Crystals of space group Pm: minimum optical phonon frequency, maximum zone-centre phonon frequency without LO shift and density

I calculated the minimum optical phonon frequency, maximum zone-centre phonon frequency without LO shift and density of 15 crystals of space group Pm with PET-MAD-S 1.6, using UPET, and the table lists the results.

| crystal | min. optical phonon at Γ (cm⁻¹) | max. phonon at Γ, no LO shift (cm⁻¹) | density (g/cm³) |
|---|---|---|---|
| Sn2CN4 | -681.2 | 1302.5 | 5.684 |
| Mo2Sn2N5F5 | -585.4 | 1083.5 | 4.695 |
| ZrCrO5 | -569.8 | 858.7 | 4.338 |
| Si2GePb3N8 | -212.9 | 939.6 | 7.183 |
| AuB3As3 | -100.1 | 986.8 | 5.844 |
| InGe4Bi3Te10 | -86.1 | 167.0 | 6.474 |
| GeSn2N4 | -64.9 | 842.9 | 5.752 |
| GeSn5N8 | -28.3 | 816.8 | 5.807 |
| Pt4Si3Ge | -26.5 | 376.2 | 12.574 |
| InBSbAs | 42.0 | 542.0 | 5.854 |
| InB3Sb4 | 44.0 | 573.8 | 6.088 |
| Zr4GeBi7 | 45.2 | 191.1 | 10.187 |
| Al4SeS3 | 69.5 | 472.3 | 2.463 |
| Al2InBAs4 | 70.3 | 564.9 | 4.620 |
| Si7Ge | 95.8 | 500.7 | 2.728 |

I see a general tendency for the maximum zone-centre phonon frequency without LO shift to be lower in crystals whose minimum optical phonon frequency is higher. The maximum zone-centre phonon frequency without LO shift of Al2InBAs4 is higher than that of InGe4Bi3Te10 (564.9 cm⁻¹ against 167.0 cm⁻¹), even though Al2InBAs4 has the higher minimum optical phonon frequency (70.3 cm⁻¹ against -86.1 cm⁻¹). Si7Ge and Zr4GeBi7 depart from the tendency as well. Although Si7Ge has the higher minimum optical phonon frequency of the two (95.8 cm⁻¹ versus 45.2 cm⁻¹), its maximum zone-centre phonon frequency without LO shift (500.7 cm⁻¹) is higher than that of Zr4GeBi7 (191.1 cm⁻¹). A negative entry in the phonon table is not a true negative frequency but an imaginary one, and it tells me that the structure cannot be stable in this form.